Computed mean nearest-neighbour distance and density for crystals of four elements

The following table gives the mean nearest-neighbour distance and density of 19 crystals of four elements, as calculated with PET-OMAD-S in UPET 0.3.1. The mean atomic mass required no calculation of the crystal and was obtained from the formula alone.

| crystal | mean nearest-neighbour distance (Å) | mean atomic mass (u) | density (g/cm³) |
|---|---|---|---|
| ZnAg2GeTe4 (I-4) | 2.657 | 108 | 6.0 |
| Cd5Te2Se2S (R3m) | 2.650 | 101 | 5.6 |
| In4SbAs2N (Pmm2) | 2.508 | 93 | 6.0 |
| Al2In2Sb3As (Pmm2) | 2.647 | 90 | 5.0 |
| AlGaIn2Se6 (R3) | 2.585 | 80 | 5.8 |
| CuPd2AsP (Pmm2) | 2.360 | 76 | 7.4 |
| Hf2TiC2N (P3m1) | 2.219 | 74 | 10.9 |
| Al2InSbAs2 (Imm2) | 2.525 | 73 | 4.6 |
| Be2Cd3TeS4 (I-4m2) | 2.337 | 61 | 4.7 |
| ZnCdSn2O6 (R3) | 2.062 | 51 | 7.0 |
| Ti3NbSi3Ge (Pm) | 2.580 | 49 | 5.5 |
| LuYV2O8 (I-4m2) | 1.801 | 41 | 5.2 |
| ZrHfSi2O8 (C222) | 1.830 | 38 | 5.6 |
| SrCaOsH6 (F-43m) | 1.918 | 36 | 5.4 |
| Ti8Al2C3N3 (P3m1) | 2.181 | 32 | 4.7 |
| YSc2Al2N5 (R-3m) | 2.170 | 30 | 4.7 |
| Al6AsP2N3 (P31m) | 2.035 | 28 | 3.1 |
| YAl6GaN8 (Pm) | 1.911 | 27 | 3.9 |
| Al3GaB2N6 (Cm) | 1.690 | 21 | 3.6 |

Among these crystals, Al3GaB2N6 had the smallest mean nearest-neighbour distance (1.690 Å) and ZnAg2GeTe4 the largest (2.657 Å). A tendency was apparent for the mean nearest-neighbour distance to be larger in crystals whose mean atomic mass was higher. An exception to this tendency was Hf2TiC2N: its mean atomic mass was higher than that of Ti3NbSi3Ge (74 u against 49 u), yet its mean nearest-neighbour distance was smaller (2.219 Å against 2.580 Å).